**Crystals of two elements: calculated minimum optical phonon frequency and mean nearest-neighbour distance**

The entries of the following table give the minimum optical phonon frequency and mean nearest-neighbour distance of 13 crystals of two elements, as computed with PET-MAD-S 1.6 in UPET.

| crystal | structure | min. optical phonon at Γ (cm⁻¹) | mean nearest-neighbour distance (Å) |
|---|---|---|---|
| CdPd2 | P6_3/mmc | −60.49 | 2.7614 |
| PtPb4 | Ccce | 28.53 | 2.9119 |
| TaTe4 | P4/mcc | 60.00 | 2.8952 |
| NaAu2 | cubic Laves | 64.03 | 2.9421 |
| TaNb5 | P2/m | 64.46 | 2.8483 |
| RhRu | P-3m1 | 106.71 | 2.6398 |
| TaN | NiAs type | 126.83 | 2.2088 |
| V3Ir | Pm-3n | 137.96 | 2.4465 |
| V2F | Fmmm | 159.31 | 1.9065 |
| AlCu | WC type | 182.01 | 2.5712 |
| V4C | Pm-3m | 188.62 | 2.1400 |
| Li3Pt | Fm-3m | 200.83 | 2.6097 |
| ZrO2 | fluorite | 245.47 | 2.2010 |

In these crystals, a larger mean nearest-neighbour distance generally goes along with a lower minimum optical phonon frequency. Comparing NaAu2 with CdPd2 shows a departure from the tendency: NaAu2 has the larger mean nearest-neighbour distance (2.9421 Å versus 2.7614 Å) but the higher minimum optical phonon frequency (64.03 cm⁻¹ versus −60.49 cm⁻¹). The minimum optical phonon frequency ranges from −60.49 cm⁻¹ for CdPd2 to 245.47 cm⁻¹ for ZrO2.

It is worth reading the phonon table with one convention in mind. Imaginary frequencies are listed as negative numbers, and a structure that has one is not stable in this form.